For 13 crystals of four elements, the mean nearest-neighbour distance and maximum zone-centre phonon frequency without LO shift were calculated with MACE-MPA-0, using MACE, and are collected in the following table. No calculation was needed for the mean atomic mass, since it follows from the formula.

```
crystal,mean nearest-neighbour distance (Å),"max. phonon at Γ, no LO shift (cm⁻¹)",mean atomic mass (u)
TiAlCN (R3m),2.087,676.6,25.2
Li2NiAuO4 (I-4m2),2.070,545.1,41.7
LaMgAlO4 (Aem2),1.920,753.6,36.3
Zn3TeSeS (P3m1),2.455,281.6,72.5
WSi2GeO8 (P3),1.661,1055.7,36.7
LaSc2BiO6 (I-42m),2.162,718.0,53.4
KIn2MoF6 (Fm-3m),2.382,507.9,47.9
Ti2V3MoN6 (P3m1),2.081,548.0,35.7
AlGa5P4N2 (Cm),2.152,437.1,44.0
Y3GeN3O2 (Fmm2),2.055,807.5,45.9
CaZrNi6Si4 (P6/mmm),2.437,391.9,49.7
Y2ZrCdO6 (P2_1/c),2.171,669.9,47.7
NiCu3Ag2Sn2 (R3m),2.652,181.3,87.8
```

The maximum zone-centre phonon frequency without LO shift ranges from 181.3 cm⁻¹ for NiCu3Ag2Sn2 to 1055.7 cm⁻¹ for WSi2GeO8. A tendency can be seen for the mean nearest-neighbour distance to be smaller where the maximum zone-centre phonon frequency without LO shift is higher. This does not hold for LaSc2BiO6 and Li2NiAuO4. The maximum zone-centre phonon frequency without LO shift of LaSc2BiO6 is higher (718.0 cm⁻¹ against 545.1 cm⁻¹), but its mean nearest-neighbour distance is larger, at 2.162 Å against 2.070 Å.